We calculate the net spin moment per atom and degree of spin polarisation near the Fermi level of 12 crystals that contain iron with LAK, running VASP 6.6.1, and collect the results in this table. The crystal structures come from an earlier relaxation with PBEsol. We derive the mean atomic mass from the chemical formula, not from the calculations.

<table>
<tr><th>crystal</th><th>structure</th><th>net moment per atom (μB)</th><th>mean atomic mass (u)</th><th>degree of spin polarisation (%)</th></tr>
<tr><td>MgFeO3</td><td>R-3</td><td>0.40</td><td>25.63</td><td>100.0</td></tr>
<tr><td>ScFe2BiO6</td><td>R3</td><td>0.60</td><td>46.16</td><td>100.0</td></tr>
<tr><td>FeBiSe3</td><td>R3m</td><td>0.62</td><td>100.35</td><td>11.1</td></tr>
<tr><td>Sr2CrFeSe6</td><td>Fm-3m</td><td>0.75</td><td>75.69</td><td>34.8</td></tr>
<tr><td>FeNi3</td><td>R-3m</td><td>1.25</td><td>57.98</td><td>68.9</td></tr>
<tr><td>FeF2</td><td>P4_2/mnm</td><td>1.33</td><td>31.28</td><td>100.0</td></tr>
<tr><td>FeCu</td><td>R-3m</td><td>1.41</td><td>59.70</td><td>55.8</td></tr>
<tr><td>MnFe2Si</td><td>Heusler</td><td>1.53</td><td>48.68</td><td>24.7</td></tr>
<tr><td>Fe3NiCuPt</td><td>Pm</td><td>1.63</td><td>80.81</td><td>55.1</td></tr>
<tr><td>Fe4P</td><td>Pm-3m</td><td>2.17</td><td>50.87</td><td>55.1</td></tr>
<tr><td>Fe4Co3Pd</td><td>P4/mmm</td><td>2.21</td><td>63.32</td><td>32.8</td></tr>
<tr><td>Fe4Co3Ni</td><td>P4/mmm</td><td>2.31</td><td>57.36</td><td>60.3</td></tr>
</table>

The data show a tendency for the mean atomic mass to fall as the degree of spin polarisation near the Fermi level rises, so crystals with a higher degree of spin polarisation near the Fermi level mostly show a lower mean atomic mass. Compare FeCu with MnFe2Si: FeCu has a higher degree of spin polarisation near the Fermi level (55.8 % against 24.7 %), and still its mean atomic mass is higher (59.70 u against 48.68 u).